The band gap and mean nearest-neighbour distance of 14 crystals of space group C2/m are tabulated below. I obtained them from calculations with r2SCAN+D3(BJ), carried out in VASP 6.6.1.

| crystal | band gap (eV) | mean nearest-neighbour distance (Å) |
|---|---|---|
| HfMo2O8 | 3.451 | 1.787 |
| Al2O3 | 5.657 | 1.780 |
| IrBr3 | 1.726 | 2.495 |
| Sb2Te3 | 0.321 | 2.852 |
| Ga2In4Se9 | 0.879 | 2.524 |
| InSbTe3 | 0.000 | 2.967 |
| In3Se4 | 0.000 | 2.721 |
| NbBr4 | 1.066 | 2.533 |
| ZrHf4Se10 | 0.753 | 2.662 |
| YCl3 | 5.081 | 2.640 |
| Sb2Te2Se3 | 0.688 | 2.728 |
| In2Te3 | 0.000 | 2.928 |
| Sb2Se3 | 0.759 | 2.625 |
| Pt2SnS6 | 1.312 | 2.404 |

InSbTe3 has the largest mean nearest-neighbour distance in the table, at 2.967 Å, and Al2O3 the smallest mean nearest-neighbour distance, at 1.780 Å. I see a tendency for the band gap to run against the mean nearest-neighbour distance: where the mean nearest-neighbour distance is larger, the band gap is mostly smaller. One exception is YCl3: its mean nearest-neighbour distance is larger than that of Ga2In4Se9 (2.640 Å against 2.524 Å), yet its band gap is larger (5.081 eV against 0.879 eV). The mean nearest-neighbour distance of YCl3, 2.640 Å, is close to that of Sb2Se3, 2.625 Å. Their band gaps are not close: 5.081 eV for YCl3 and 0.759 eV for Sb2Se3.